I ran 8 crystals that contain silicon through MACE at the MACE-MPA-0 level. The table gives their minimum optical phonon frequency, maximum zone-centre phonon frequency without LO shift and volume per atom.

```
crystal      structure  min. optical phonon at Γ (cm⁻¹)  max. phonon at Γ, no LO shift (cm⁻¹)  volume per atom (Å³)
Si2Ge            P-3m1                             78.0                                   416                 21.31
AlSiGeO6            P2                            −35.8                                  1028                 16.14
Si3CO8            P3m1                           −200.7                                  1331                 15.33
PtIr3Si2Ge2       Amm2                             57.2                                   289                 14.53
NiIrSiGe            Pm                             89.5                                   387                 14.02
IrRu3Si4            Pm                             93.3                                   402                 13.90
TiPtSi2         P4/mmm                             73.7                                   231                 13.83
Co2Ni2SiGe3         Pm                            112.4                                   333                 13.06
```

Crystals with a higher maximum zone-centre phonon frequency without LO shift mostly have a larger volume per atom as well. It's a tendency, not a rule. It doesn't hold for every pair. Si3CO8 has a maximum zone-centre phonon frequency without LO shift of 1331 cm⁻¹ and Si2Ge one of 416 cm⁻¹. Still, the volume per atom of Si3CO8 (15.33 Å³) is smaller than that of Si2Ge (21.31 Å³). Co2Ni2SiGe3 has the smallest volume per atom here, 13.06 Å³. At the other end is Si2Ge, with 21.31 Å³. A minus sign in the phonon table marks an imaginary frequency. Where you see one, the structure is not stable as given.